# Computed transverse speed of sound and formation energy of selected crystals of three elements

For 13 crystals of three elements, transverse speed of sound and formation energy were computed at the PET-OMAD-S+D3(BJ) level using UPET and are summarized in the table.

| crystal | transverse speed of sound (km/s) | formation energy (eV/atom) |
|---|---|---|
| GeSn5C6 (P31m) | 3.616 | 0.657 |
| Si5GeC4 (I-4) | 5.278 | −0.038 |
| Ga4InSb5 (I-4m2) | 2.028 | −0.045 |
| Si7GeC8 (Pm) | 6.893 | −0.224 |
| ZnCd3Se4 (Pc) | 1.666 | −0.503 |
| MgSnN2 (I-42d) | 3.361 | −0.537 |
| HfRhAs (half-Heusler) | 2.305 | −0.962 |
| MgZn5S6 (Pmm2) | 2.721 | −0.971 |
| Mg3Cd5S8 (Pm) | 1.967 | −0.977 |
| Hf3Si3N8 (P-6) | 2.560 | −1.310 |
| Hf3Si3N8 (C2) | 3.180 | −1.404 |
| BaSeS (Cc) | 1.321 | −1.489 |
| ScAlN2 (P4/mmm) | 6.708 | −1.689 |

The formation energy ranges from −1.689 eV/atom for ScAlN2 to 0.657 eV/atom for GeSn5C6. Formation energy and transverse speed of sound show no systematic correlation here.